**Sheets that contain oxygen: calculated band gap, ionisation energy and electron affinity**

Consider the 8 sheets that contain oxygen in the table below, whose band gap, ionisation energy and electron affinity have been obtained from r2SCAN+D3(BJ) calculations run in VASP. We start from structures that had already been relaxed with PBE+D3(BJ).

<table>
<tr><th>crystal</th><th>form</th><th>band gap (eV)</th><th>ionisation energy (eV)</th><th>electron affinity (eV)</th></tr>
<tr><td>Na2SnH6O6</td><td>2 layers</td><td>4.4</td><td>6.10</td><td>1.7</td></tr>
<tr><td>SnO</td><td>single layer</td><td>3.4</td><td>5.71</td><td>2.3</td></tr>
<tr><td>MgZnH4O4</td><td>single layer</td><td>3.2</td><td>4.13</td><td>0.9</td></tr>
<tr><td>SnO2</td><td>2 layers</td><td>2.8</td><td>8.71</td><td>5.9</td></tr>
<tr><td>PbO</td><td>4 layers</td><td>2.2</td><td>4.77</td><td>2.6</td></tr>
<tr><td>SnPbO2</td><td>2 layers</td><td>1.9</td><td>5.59</td><td>3.7</td></tr>
<tr><td>LaBiS2O</td><td>2 layers</td><td>0.8</td><td>5.29</td><td>4.4</td></tr>
<tr><td>Bi2S2O</td><td>2 layers</td><td>0.8</td><td>5.14</td><td>4.3</td></tr>
</table>

The 4 crystals that contain tin have a mean band gap of 3.1 eV, while the others average 1.8 eV. The band gap and the electron affinity tend to move in opposite directions: where the band gap is larger, the electron affinity is usually smaller. A case that runs against it is SnO2, whose band gap of 2.8 eV exceeds the 1.9 eV of SnPbO2, while its electron affinity of 5.9 eV is larger than the value for SnPbO2, 3.7 eV.